Crystals of space group I4/mmm: densities of states near the Fermi level

Calculated with PBEsol in VASP, the densities of states near the Fermi level of 13 crystals of space group I4/mmm are summarized in the following table. Structural relaxation had been carried out beforehand with PBE. Unlike the other columns, the mean atomic mass is obtained from the formula rather than from the calculations.

| crystal | DOS within 0.2 eV of the Fermi level (states/eV per atom) | mean atomic mass (u) |
|---|---|---|
| CaN2 | 0.448 | 22.7 |
| V2O5 | 0.319 | 26.0 |
| LiCu2P2 | 0.198 | 39.2 |
| YCo2B2 | 0.342 | 45.7 |
| BaAl4 | 0.272 | 49.1 |
| Zr2NbN3 | 0.403 | 52.9 |
| LuNi2B2C | 0.493 | 54.3 |
| Fe3Ni2 | 0.660 | 57.0 |
| KMn2As2 | 0.659 | 59.8 |
| Ti2Ag | 0.722 | 67.9 |
| LaCu2Ge2 | 0.287 | 82.3 |
| LuRu2Si2 | 0.517 | 86.7 |
| Pt2Si | 0.254 | 139.4 |

Of all entries, Ti2Ag has the highest density of states near the Fermi level (0.722 states/eV per atom) and LiCu2P2 the lowest (0.198 states/eV per atom). No clear relation between density of states near the Fermi level and mean atomic mass is apparent in this table.